# Computed electron–phonon coupling constant, bulk modulus and electron mean free path at 300 K for crystals that contain vanadium

The table lists the electron–phonon coupling constant, bulk modulus and electron mean free path at 300 K of 8 crystals that contain vanadium, all calculated with PBEsol in the unnamed plane-wave code.

```
crystal    structure  electron–phonon coupling λ  bulk modulus (GPa)  electron mean free path at 300 K (nm)
Ti2VMoSi4       Pmm2                         0.5               169.3                                    6.3
V5Ir            Cmmm                         0.3               238.1                                    7.2
HfTaV2Ge2       P4mm                         0.3               187.4                                    7.2
V2W           I4/mmm                         0.7               232.5                                    4.4
TiVSi         P4/nmm                         0.4               161.4                                    4.2
Nb4VC2N3       P-6m2                         0.4               316.7                                    4.4
V7Ru           Im-3m                         1.0               220.3                                    2.2
TiTaV2Ge2       P4mm                         0.3               186.6                                    6.9
```

For these crystals, knowing the bulk modulus says little about the electron mean free path at 300 K. The bulk modulus ranges from 161.4 GPa for TiVSi to 316.7 GPa for Nb4VC2N3.